In a series of VASP 6.6.1 calculations with PBEsol, the density of states near the Fermi level and defect formation energy were determined for 10 nitrogen interstitials, and the table summarizes the outcome.

| crystal | crystal structure | defect | DOS within 0.4 eV of the Fermi level (states/eV per atom) | defect formation energy (eV) |
|---|---|---|---|---|
| Ir3SnO8 | P2/m | N interstitial, cell of 25 atoms | 0.4 | 4.0 |
| TaWN2 | P-6m2 | N interstitial, cell of 37 atoms | 0.3 | 3.5 |
| Ga5Pd | I4/mcm | N interstitial, cell of 25 atoms | 0.2 | 0.6 |
| Os | hcp | N interstitial, +1.5% biaxial strain in the (0001) plane, cell of 37 atoms | 0.6 | 2.9 |
| SrIr2 | cubic Laves | N interstitial, cell of 25 atoms | 0.8 | 0.1 |
| ZrHfTiN3 | P3m1 | N interstitial, +1.5% biaxial strain in the (0001) plane, cell of 25 atoms | 0.3 | 3.2 |
| Pt2Sn3 | P6_3/mmc | N interstitial, cell of 31 atoms | 0.3 | 2.5 |
| Zr4HfN5 | I4/m | N interstitial, cell of 31 atoms | 0.3 | 2.7 |
| BaRh2As2 | I4/mmm | N interstitial, cell of 26 atoms | 0.5 | 1.6 |
| PtTe | R-3m | N interstitial, cell of 29 atoms | 0.4 | 2.8 |

- Comparing the defect formation energy with the density of states near the Fermi level, we find no consistent pattern in these data.
- Splitting the table into the 3 crystals that contain nitrogen and the rest, we obtain mean density of states near the Fermi level values of 0.3 states/eV per atom and 0.5 states/eV per atom, respectively.
- The calculated density of states near the Fermi level reaches its largest value for the N interstitial in SrIr2, namely 0.8 states/eV per atom, and its smallest for the N interstitial in Ga5Pd, namely 0.2 states/eV per atom.

The defects carry no charge, and their energies assume that atoms are exchanged with the pure elements.